This table lists the density of states near the Fermi level, maximum atomic spin moment and degree of spin polarisation near the Fermi level of 17 crystals that contain nickel, calculated with AM05 in SIESTA 5.4.2. Before these calculations, all structures had been relaxed with PBEsol. The mean atomic mass is taken from the formula rather than from the calculations.

```
crystal	structure	DOS within 0.2 eV of the Fermi level (states/eV per atom)	mean atomic mass (u)	max. spin moment of an atom (μB)	degree of spin polarisation (%)
MnInNiRh	Pmmm	0.408	83	3.8	5.6
ZrMnNi2	Amm2	0.785	66	3.5	8.2
AlFeNi3Pd3	P-4m2	0.774	72	3.0	39.5
Fe3NiPt	P4mm	0.869	84	2.8	44.9
Fe3Ni4Pt	Pmmm	0.866	75	2.8	57.1
Fe3Ni2Pt	Cmmm	0.621	80	2.7	40.8
Fe3Ni2	C2/m	1.140	57	2.5	45.5
FeCo2Ni3	P4mm	1.102	58	2.5	65.8
Fe4Ni	C2/m	1.103	56	2.4	22.1
AlFe3Ni3Sb	Amm2	0.816	62	2.0	31.6
Co2Ni5Pt	P4/mmm	1.456	76	1.7	75.3
ZnCo3Ni3Pd	P4mm	1.207	66	1.7	70.8
FeNi3B2	Fmm2	0.795	42	1.7	26.7
Co2NiCu	I4/mmm	1.178	60	1.6	71.3
CaNiF3	cubic perovskite	0.371	31	1.1	80.8
Ni5Pd3	Pm	1.980	77	0.8	79.9
Ni7Au	Fm-3m	1.717	76	0.7	80.4
```

On the whole, a higher degree of spin polarisation near the Fermi level goes along with a smaller maximum atomic spin moment in this table. Compare Fe3Ni4Pt with FeNi3B2. Although the degree of spin polarisation near the Fermi level of Fe3Ni4Pt is higher (57.1 % against 26.7 %), its maximum atomic spin moment is larger, at 2.8 μB against 1.7 μB. Fe3NiPt breaks the pattern too when set against Fe4Ni. Its degree of spin polarisation near the Fermi level is higher (44.9 % compared with 22.1 %), but the maximum atomic spin moment of Fe3NiPt (2.8 μB) is larger than that of Fe4Ni (2.4 μB). The highest degree of spin polarisation near the Fermi level in the table belongs to CaNiF3, at 80.8 %, and the lowest degree of spin polarisation near the Fermi level belongs to MnInNiRh, at 5.6 %.